# Crystals that contain barium: density, volume per atom and formation energy

We calculated the density, volume per atom and formation energy of 7 crystals that contain barium with r2SCAN, using the unnamed plane-wave code. The results are shown in the table below. We should keep in mind that the mean atomic mass is not a calculated result. It is simply read off from the formula.

```json
[
  {"crystal": "BaCa7Pb16", "structure": "Pm", "density (g/cm³)": 8.11, "mean atomic mass (u)": 156, "volume per atom (Å³)": 31.86, "formation energy (eV/atom)": -0.451},
  {"crystal": "Ba6Ni5Se15", "structure": "R32", "density (g/cm³)": 5.67, "mean atomic mass (u)": 89, "volume per atom (Å³)": 25.95, "formation energy (eV/atom)": -1.112},
  {"crystal": "Ba3Nb2O8", "structure": "R-3m", "density (g/cm³)": 5.32, "mean atomic mass (u)": 56, "volume per atom (Å³)": 17.43, "formation energy (eV/atom)": -3.163},
  {"crystal": "Ba3SiO5", "structure": "I4/mcm", "density (g/cm³)": 5.75, "mean atomic mass (u)": 58, "volume per atom (Å³)": 16.68, "formation energy (eV/atom)": -3.158},
  {"crystal": "Ba2YCu3O6", "structure": "P4/mmm", "density (g/cm³)": 6.13, "mean atomic mass (u)": 54, "volume per atom (Å³)": 14.68, "formation energy (eV/atom)": -2.125},
  {"crystal": "Ba2RuSnO6", "structure": "P4/mmm", "density (g/cm³)": 7.29, "mean atomic mass (u)": 59, "volume per atom (Å³)": 13.45, "formation energy (eV/atom)": -2.194},
  {"crystal": "BaGe2PbO6", "structure": "P4/mmm", "density (g/cm³)": 8.33, "mean atomic mass (u)": 59, "volume per atom (Å³)": 11.67, "formation energy (eV/atom)": -1.889}
]
```

- The formation energy spans a range from -3.163 eV/atom for Ba3Nb2O8 up to -0.451 eV/atom for BaCa7Pb16. These are the lowest and highest values in the table.
- Comparing any two crystals in the table, the one with the higher formation energy will usually have the higher mean atomic mass too. This is a general pattern rather than a rule without exceptions.
- One exception is given by Ba2YCu3O6 and Ba3SiO5, with values of formation energy of -2.125 eV/atom and -3.158 eV/atom and values of mean atomic mass of 54 u and 58 u. Here the crystal with the higher formation energy, Ba2YCu3O6, has the lower mean atomic mass.